### Comparison of films with (11-20) faces that contain arsenic by calculated ionisation energy, electron affinity and mean nearest-neighbour distance

The table reports ionisation energy, electron affinity and mean nearest-neighbour distance for 12 films with (11-20) faces that contain arsenic. These values were not measured but calculated, with PBEsol in VASP 6.6.1.

| crystal | crystal structure | film | ionisation energy (eV) | electron affinity (eV) | mean nearest-neighbour distance (Å) |
|---|---|---|---|---|---|
| NaBeAs(11-20) | P6_3/mmc | 9.6 Å | 4.632 | 3.17 | 2.3843 |
| BaAgAs(11-20) | P6_3/mmc | 11.4 Å | 3.549 | 3.48 | 2.7998 |
| AlGaAsN(11-20) | R3m | 3.6 Å | 5.656 | 3.54 | 1.9716 |
| GaInSbAs(11-20) | R3m | 4.3 Å | 5.059 | 3.75 | 2.5246 |
| Ga2AsP(11-20) | R3m | 3.9 Å | 5.395 | 3.76 | 2.3219 |
| Al2AsP(11-20) | P3m1 | 3.9 Å | 5.858 | 3.81 | 2.3299 |
| In3As2N(11-20) | P3m1 | 4.0 Å | 5.287 | 3.84 | 2.3284 |
| Ga2InSb2As(11-20) | P3m1 | 8.6 Å | 4.665 | 4.01 | 2.5872 |
| In2SbAs(11-20) | R3m | 8.9 Å | 4.748 | 4.02 | 2.6753 |
| Al4GaSb2As3(11-20) | R3m | 8.3 Å | 5.060 | 4.27 | 2.5068 |
| AlGaIn3As5(11-20) | R3m | 6.3 Å | 5.053 | 4.70 | 2.5197 |
| CdAs2O6(11-20) | P-31m | 7.3 Å | 7.675 | 6.09 | 1.8368 |

The highest ionisation energy in the table is found for CdAs2O6(11-20) (7.675 eV), and the lowest ionisation energy for BaAgAs(11-20) (3.549 eV). Crystals with a higher ionisation energy tend to have a smaller mean nearest-neighbour distance. Counter to the trend, GaInSbAs(11-20) shows a mean nearest-neighbour distance of 2.5246 Å, which is larger than the 2.3843 Å found for NaBeAs(11-20), even though GaInSbAs(11-20) has the higher ionisation energy (5.059 eV against 4.632 eV). Likewise, the ionisation energy of Al2AsP(11-20) is higher than that of Ga2AsP(11-20) (5.858 eV compared with 5.395 eV), whereas its mean nearest-neighbour distance is larger (2.3299 Å against 2.3219 Å).